Below you will find 12 point defects in crystals that contain carbon, each with its distance to the site's neighbours and change in volume per atom as calculated in SevenNet with SevenNet-l3i5.

| crystal | crystal structure | defect | mean distance to neighbours (Å) | change in volume (%) |
|---|---|---|---|---|
| Ta3Nb3Ru2C4 | P-3m1 | 16.7% Ge | 2.96 | 0.774 |
| ZrTiSeC | R3m | S-doped, cell of 28 atoms | 2.68 | -1.023 |
| Si3Ge2C | P3m1 | 8.33% Ga, +2.25% biaxial strain in the (0001) plane | 2.41 | -0.383 |
| TaNb4CN4 | P-6m2 | O-doped, cell of 40 atoms | 2.28 | -0.161 |
| SnC | P6_3mc | N-doped, cell of 36 atoms | 2.21 | -0.029 |
| Ti6CN5 | P2/m | 8.33% V | 2.11 | -0.778 |
| WSiC2 | P3m1 | Ta-doped, cell of 32 atoms | 2.10 | 1.113 |
| TaSi5C6 | P3m1 | Ga-doped, cell of 48 atoms | 2.03 | 0.948 |
| GeC | P6_3mc | 25% N, −2% biaxial strain in the (0001) plane | 2.01 | 2.095 |
| SiC | P3m1 | 20% B | 2.00 | 3.074 |
| BAsC2 | Pmm2 | 6.25% O, +1% biaxial strain in the (100) plane | 1.99 | 3.750 |
| Si2CO6 | C2 | 16.7% B | 1.47 | 0.411 |

As a rough guide, the crystals whose distance to the site's neighbours is larger are mostly the ones whose change in volume per atom is smaller. Compare Ta3Nb3Ru2C4 with 16.7% Ge with Ti6CN5 with 8.33% V: the distance to the site's neighbours is 2.96 Å for Ta3Nb3Ru2C4 with 16.7% Ge and 2.11 Å for Ti6CN5 with 8.33% V, so Ta3Nb3Ru2C4 with 16.7% Ge has the larger distance to the site's neighbours. Even so, its change in volume per atom of 0.774 % is larger than the -0.778 % of Ti6CN5 with 8.33% V. A similar distance to the site's neighbours does not guarantee a similar change in volume per atom. Ga-doped TaSi5C6 and SiC with 20% B sit at 2.03 Å and 2.00 Å, yet their change in volume per atom values are 0.948 % and 3.074 %. Ta3Nb3Ru2C4 with 16.7% Ge has the largest distance to the site's neighbours in the table, at 2.96 Å. The smallest distance to the site's neighbours belongs to Si2CO6 with 16.7% B, at 1.47 Å.